# Results for crystals that contain boron: minimum optical phonon frequency and elastic constant C11

For 21 crystals that contain boron we calculated minimum optical phonon frequency and elastic constant C11 with PBEsol, using the unnamed plane-wave code, and collected the results in the table.

```
crystal    structure  min. optical phonon at Γ (cm⁻¹)  C11 (GPa)
GaCu2BSe4        I-4                            65.56        118
InB2SbP2        P3m1                            58.72        136
Zr2RuB      P6_3/mmc                            69.01        185
Ag2BC2        I4/mmm                            32.18        187
GaB2SbAs2       P3m1                            64.75        192
LaAg3B2       P6/mmm                            86.43        194
Ga3B2P5          R3m                            63.76        194
GaBP2           P3m1                            67.49        199
Al2GaB3P6       P3m1                            58.90        206
LaNiBP        P4/nmm                            59.62        210
GaB2SbP2        P3m1                            83.88        214
AlB4As2P3        R3m                            84.85        250
In5BN6          P31m                            96.91        250
Mo2BAs         P-6m2                           204.22        350
ThB12          Fm-3m                           252.52        476
NbVBC            R3m                           211.81        495
WMoB            P3m1                           177.57        503
B4PN3          P-43m                           476.06        577
TaBO4       I4_1/amd                           151.80        585
MoB2        P6_3/mmc                           119.41        595
VB2           P6/mmm                           487.61        712
```

No crystal here exceeds the minimum optical phonon frequency of VB2, which is 487.61 cm⁻¹, and none falls below that of Ag2BC2, which is 32.18 cm⁻¹. In most pairs, the crystal with the higher minimum optical phonon frequency also has the higher elastic constant C11. Zr2RuB and Al2GaB3P6 go against this. The minimum optical phonon frequency is 69.01 cm⁻¹ for Zr2RuB and 58.90 cm⁻¹ for Al2GaB3P6, while the elastic constant C11 is 185 GPa for Zr2RuB and 206 GPa for Al2GaB3P6, so Zr2RuB has the lower elastic constant C11 despite its higher minimum optical phonon frequency.